**Films with (001) faces that contain tantalum: mean nearest-neighbour distance and density of states near the Fermi level**

Here are 18 films with (001) faces that contain tantalum, each with its mean nearest-neighbour distance and density of states near the Fermi level. The numbers come from calculations with PBEsol, run in GPAW 26.7.0.

| crystal | crystal structure | film | mean nearest-neighbour distance (Å) | DOS within 0.2 eV of the Fermi level (states/eV per atom) |
|---|---|---|---|---|
| HfTa2C3(001) | Cmcm | 9.0 Å | 2.159 | 0.22 |
| Ta2NbC3(001) | Immm | 18.9 Å | 2.187 | 0.37 |
| Ta2W5Si5Ge3(001) | – | 12 Å, Ta at the surface | 2.573 | 0.45 |
| TaNb2Al9(001) | Immm | 17.2 Å | 2.696 | 0.34 |
| TiTaRu2Ge2(001) | – | 12 Å, Ta at the surface | 2.601 | 0.60 |
| Ta(001) | Pm-3n | 5.9 Å | 2.602 | 1.79 |
| HfTi2Ta2Si2Ge2(001) | – | 13 Å, Ti at the surface | 2.628 | 0.97 |
| TaNb2C3(001) | I4/mmm | 20.0 Å | 2.180 | 0.32 |
| TaC(001) | rock salt | 4.4 Å | 2.145 | 0.35 |
| TaGe2(001) | Fddd | 6.7 Å | 2.661 | 0.95 |
| TaSi2(001) | – | 8 Å, Si at the surface | 2.551 | 0.39 |
| Ta2NbSi3Ge3(001) | C2 | 13.3 Å | 2.561 | 0.52 |
| TaB(001) | Cmcm | 7.9 Å | 2.069 | 0.26 |
| Ta3Si2Ge4(001) | C222 | 6.7 Å | 2.630 | 0.98 |
| HfTa2Si4Ge2(001) | – | 13 Å, Si at the surface | 2.610 | 0.49 |
| TaW2(001) | – | 14 Å, W at the surface | 2.712 | 0.61 |
| TaReW(001) | – | 14 Å, Re at the surface | 2.661 | 0.63 |
| Ta2V(001) | Fmmm | 19.9 Å | 2.634 | 1.37 |

As a rule, the density of states near the Fermi level is higher where the mean nearest-neighbour distance is larger. TaNb2Al9(001) and TiTaRu2Ge2(001) go against this tendency. TaNb2Al9(001) has the larger mean nearest-neighbour distance, 2.696 Å against 2.601 Å. Yet its density of states near the Fermi level is lower, 0.34 states/eV per atom against 0.60 states/eV per atom. TaW2(001) and Ta(001) likewise do not fit. The mean nearest-neighbour distance of TaW2(001) (2.712 Å) is larger than that of Ta(001) (2.602 Å). The density of states near the Fermi level of TaW2(001) (0.61 states/eV per atom) is nevertheless lower than that of Ta(001) (1.79 states/eV per atom). The mean nearest-neighbour distance barely separates TiTaRu2Ge2(001) (2.601 Å) from Ta(001) (2.602 Å). The density of states near the Fermi level does, at 0.60 states/eV per atom and 1.79 states/eV per atom. Among the crystals, 4 contain carbon. Their mean density of states near the Fermi level is 0.32 states/eV per atom, compared with 0.74 states/eV per atom for the others.